Here are the transverse speed of sound, elastic constant C33, lattice parameter a and longitudinal speed of sound of 11 crystals of space group P-4m2. None of these values is taken from experiment: each comes from my own r2SCAN+D3(BJ) calculation in VASP.

| crystal | transverse speed of sound (km/s) | C33 (GPa) | a (Å) | longitudinal speed of sound (km/s) |
|---|---|---|---|---|
| Hg2SeS | 1.23 | 66.26 | 4.26 | 3.06 |
| HgCdTe2 | 1.43 | 52.84 | 4.62 | 3.01 |
| HgCdSe2 | 1.44 | 62.44 | 4.34 | 3.26 |
| CdHgS2 | 1.56 | 72.02 | 4.17 | 3.66 |
| Cd2SeS | 1.73 | 69.93 | 4.23 | 3.91 |
| In2SbAs | 2.08 | 73.12 | 4.46 | 3.86 |
| In2AsP | 2.49 | 93.64 | 4.23 | 4.56 |
| Mg2SeS | 2.64 | 70.14 | 4.08 | 5.49 |
| Ga2SbAs | 2.70 | 112.40 | 4.16 | 4.63 |
| Ga2AsP | 3.33 | 111.16 | 3.92 | 5.61 |
| InBN2 | 4.24 | 448.67 | 2.92 | 7.70 |

The elastic constant C33 ranges from 52.84 GPa for HgCdTe2 up to 448.67 GPa for InBN2. Crystals with a higher transverse speed of sound mostly have a higher elastic constant C33 as well. One counterexample is Mg2SeS compared with In2SbAs. Its transverse speed of sound is higher (2.64 km/s versus 2.08 km/s), while its elastic constant C33 is lower (70.14 GPa versus 73.12 GPa). The mean elastic constant C33 is 205.14 GPa among the 3 crystals that contain indium and 77.15 GPa among the others.